Computed values for crystals of the CsCl type that contain cobalt: transverse speed of sound, Poisson's ratio, lattice parameter a and elastic constant C44

The following table gives calculated values for 11 crystals of the CsCl type that contain cobalt: the transverse speed of sound, Poisson's ratio, lattice parameter a and elastic constant C44, obtained with PET-OMat-S in UPET.

| crystal | transverse speed of sound (km/s) | Poisson's ratio | a (Å) | C44 (GPa) |
|---|---|---|---|---|
| CoSn | 1.35 | 0.4293 | 3.15 | 16.8 |
| CoGe | 1.53 | 0.4336 | 2.93 | 19.1 |
| TaCo | 1.90 | 0.3834 | 3.08 | 69.3 |
| InCo | 2.19 | 0.3338 | 3.12 | 72.6 |
| HfCo | 2.21 | 0.3127 | 3.16 | 57.5 |
| NbCo | 2.30 | 0.3825 | 3.09 | 57.7 |
| GaCo | 2.56 | 0.3467 | 2.88 | 100.9 |
| TiCo | 3.05 | 0.3139 | 2.98 | 66.1 |
| FeCo | 3.08 | 0.3080 | 2.84 | 122.5 |
| MnCo | 3.44 | 0.2572 | 2.85 | 115.5 |
| AlCo | 4.07 | 0.2576 | 2.85 | 140.2 |

- Crystals with a higher elastic constant C44 tend to have a smaller lattice parameter a, though not without exception.
- The trend does not hold for InCo and CoGe. Although InCo has the higher elastic constant C44, 72.6 GPa compared with 19.1 GPa, its lattice parameter a of 3.12 Å is larger than that of CoGe, 2.93 Å.
- The lattice parameter a grows steadily down the group, as the series AlCo 2.85 Å, GaCo 2.88 Å, InCo 3.12 Å shows.